**Formation energy, effective electron mass and volume per atom for a set of crystals that contain tellurium**

Listed below are 16 crystals that contain tellurium together with their formation energy, effective electron mass and volume per atom, as calculated in GPAW 26.7.0 at the r2SCAN level.

```
crystal             formation energy (eV/atom)  electron mass (mₑ)  volume per atom (Å³)
Bi2Sb2Te4SeS (Cm)                        -0.24                0.14                  33.2
Mg3CdTe2Se2 (Pmmm)                       -0.99                0.17                  24.1
Al2CuAgTe4 (Aem2)                        -0.39                0.17                  29.1
Mg4TeSe3 (P-43m)                         -1.35                0.26                  28.0
BaMgCdTeO6 (F-43m)                       -1.98                0.26                  12.6
Mg4TeSeS2 (Cm)                           -1.43                0.27                  26.1
BaCaMgTeO6 (F-43m)                       -2.50                0.39                  12.7
Sc2GeTe4 (I-4m2)                         -0.95                0.45                  29.1
Sc4GeSnTe8 (C222)                        -0.97                0.48                  30.1
AlGaTe2 (I4/mcm)                         -0.34                0.48                  28.7
Cs3AuTe (P6_3/mmc)                       -0.62                0.59                  63.7
CaAlInTe2S2 (C2)                         -1.14                0.76                  31.1
TiAlAgTe4 (I-4)                          -0.48                0.77                  32.9
NbCu3Te2S2 (Cmm2)                        -0.56                0.97                  23.5
ZrTeH2O6 (R-3)                           -1.63                1.03                   9.1
NbAg3Te3Se (R3m)                         -0.37                1.09                  32.1
```

The volume per atom and the effective electron mass show no obvious connection across these crystals. For the effective electron mass, the extremes are NbAg3Te3Se (1.09 mₑ) and Bi2Sb2Te4SeS (0.14 mₑ), the former being the largest and the latter the smallest.